The following table collects the effective electron mass and effective hole mass for 14 crystals of space group Cm that contain selenium. Every entry comes from a calculation with r2SCAN in VASP 6.6.1.

```
crystal       electron mass (mₑ)  hole mass (mₑ)
Zn2Pb3Se2S3                0.463             0.8
Hf2Pt2SeS7                 0.425             0.7
Ga4Te2Se3S                 0.382             0.5
K2Na2H4SeS3                0.373             1.0
HgPb3Se2S2                 0.318             0.5
Mg7Te5SeS                  0.226             0.7
Mg2Zn2SeS3                 0.223             0.5
Ge5Te3SeS                  0.211             0.3
MgZnSe2                    0.177             0.5
Zn4CdSeS4                  0.172             0.4
Zn3CdTeSeS2                0.159             0.3
Mg3Zn4Cd2Se9               0.142             0.4
ZnCd5Se5S                  0.105             0.3
MgZnHg6Se2S6               0.054             0.2
```

In most rows, the effective electron mass is larger when the effective hole mass is larger. This is a tendency rather than a strict rule. A departure from this is found for Mg7Te5SeS and Ga4Te2Se3S. Although the effective hole mass of Mg7Te5SeS is larger (0.7 mₑ versus 0.5 mₑ), its effective electron mass is smaller (0.226 mₑ versus 0.382 mₑ). The 4 crystals that contain cadmium have a mean effective electron mass of 0.144 mₑ. For the others, the mean is 0.285 mₑ. The largest effective electron mass in the table belongs to Zn2Pb3Se2S3 (0.463 mₑ). The smallest belongs to MgZnHg6Se2S6 (0.054 mₑ).